### Calculated band gaps of crystals that contain cobalt

The following table collects band gaps for 8 crystals that contain cobalt. These are calculated values, obtained with GLLB-SC using GPAW. Before these calculations, the structures had been relaxed with another method, PBEsol. The column with the mean atomic mass is not calculated. Its values follow from the formula of each crystal.

```
crystal        structure  band gap (eV)  mean atomic mass (u)
LiCoO2              R-3m           2.56                 24.47
NaCoO2              R-3m           2.48                 28.48
Li2TaCo3O8          R-3m           2.44                 35.69
CoSbO4              Imma           2.79                 40.78
CoAgO2          P6_3/mmc           1.58                 49.70
LiCoSe2             R-3m           0.75                 55.95
TiCoSb      half-Heusler           1.43                 76.19
NbCoPb      half-Heusler           1.47                119.68
```

Crystals with a larger band gap tend to have a lower mean atomic mass. The tendency is not without exceptions. Compare CoSbO4 with NaCoO2: the band gap of CoSbO4, 2.79 eV, is larger than the 2.48 eV of NaCoO2, and yet the mean atomic mass of CoSbO4, 40.78 u, is higher than that of NaCoO2, 28.48 u.